**Comparing crystals that contain sulfur by electronic permittivity and volume per atom**

Using Quantum ESPRESSO 7.5 and PBE, we calculated the electronic permittivity and volume per atom for 16 crystals that contain sulfur, and the table shows the results. The average atomic mass comes from the chemical formula rather than from the calculations.

| crystal | electronic relative permittivity | mean atomic mass (u) | volume per atom (Å³) |
|---|---|---|---|
| CaBe2CS (P3m1) | 7.275 | 20.43 | 12.91 |
| CdZnS2 (Pmn2_1) | 6.060 | 60.48 | 22.94 |
| ZnS (P6_3mc) | 5.904 | 48.72 | 20.13 |
| ZnBeS2 (P3m1) | 5.544 | 34.63 | 17.26 |
| MgCd2S3 (P3m1) | 5.370 | 57.55 | 25.10 |
| Mg3Zn2CdS6 (P3m1) | 4.973 | 42.37 | 22.55 |
| MgZnS2 (P-4m2) | 4.917 | 38.45 | 21.55 |
| Y2TeS2 (I4_1md) | 4.685 | 73.91 | 39.37 |
| Mg2SeS (P-4m2) | 4.377 | 39.91 | 24.95 |
| MgS (wurtzite) | 4.043 | 28.18 | 23.07 |
| CsNaS (P4/nmm) | 3.849 | 62.65 | 31.11 |
| CaS (zinc blende) | 3.611 | 36.07 | 31.22 |
| Li4SO (P4/mmm) | 3.583 | 12.64 | 11.75 |
| Rb4SeS (P4/mmm) | 3.264 | 75.48 | 42.24 |
| CsLiH4SO5 (Cm) | 2.423 | 21.33 | 13.34 |
| BeSO4 (I-4) | 2.385 | 17.51 | 12.31 |

There is no clear trend linking mean atomic mass and electronic permittivity among these crystals. CaBe2CS has the highest electronic permittivity in the table, at 7.275, and BeSO4 the lowest, at 2.385. Averaged over the 3 crystals that contain oxygen, the electronic permittivity is 2.797. Averaged over all the others, it is 4.913.